# Calculated maximum atomic spin moment and maximum gap near the Fermi level for point defects in crystals that contain oxygen

This brief covers 19 point defects in crystals that contain oxygen. Their maximum atomic spin moment and maximum gap near the Fermi level were calculated with MS2, run in VASP. The geometries used were relaxed with r2SCAN in advance.

```
crystal	crystal structure	defect	max. spin moment of an atom (μB)	max. gap near the Fermi level (eV)
Na2SiO3	Cmc2_1	Si vacancy, cell of 35 atoms	0.84	2.34
MgSiO3	C2/c	25% Sb	0.21	2.22
Si2N2O	Cmc2_1	B-doped, cell of 30 atoms	0.32	5.06
SiGeO4	P-42_1m	Si vacancy, cell of 23 atoms	0.55	2.83
NbSbO4	Pna2_1	25% Sn	0.40	1.21
ZrO2	Pca2_1	12.5% N	0.54	1.80
MgZnO2	R-3m	Li-doped, cell of 32 atoms	0.13	2.67
NbInO4	P2/c	W-doped, cell of 24 atoms	0.59	3.14
MgZn2O3	P-3m1	Zn vacancy, cell of 23 atoms	0.29	2.13
Si3GeO8	Cmmm	Si vacancy (site 1 of 2), cell of 23 atoms	0.54	3.65
ScAl2InO6	R3	Al vacancy (site 1 of 2), cell of 39 atoms	0.52	2.86
BaSr2Ti3O9	P-3m1	Ti vacancy (site 1 of 2), cell of 29 atoms	0.56	1.03
CrGaO3	R3c	Ga-on-Cr antisite, cell of 40 atoms	2.85	2.59
Mg2GeO4	spinel	Mg vacancy, cell of 27 atoms	0.35	2.77
ZrSiO4	C2	25% Ga	0.43	2.84
Ba3ZrTi2O9	Amm2	Ba vacancy (site 1 of 2), cell of 29 atoms	0.23	2.72
Na2SO4	Fddd	Pt-doped, cell of 28 atoms	0.76	1.26
SiO2	P4_12_12	25% Sb	0.23	3.15
WO3	Cmcm	H interstitial, cell of 33 atoms	0.39	1.35
```

Of all the entries, the Ga-on-Cr antisite in CrGaO3 has the largest maximum atomic spin moment, at 2.85 μB. The smallest maximum atomic spin moment, 0.13 μB, is found for Li-doped MgZnO2. No clear link between the maximum atomic spin moment and the maximum gap near the Fermi level appears in these data.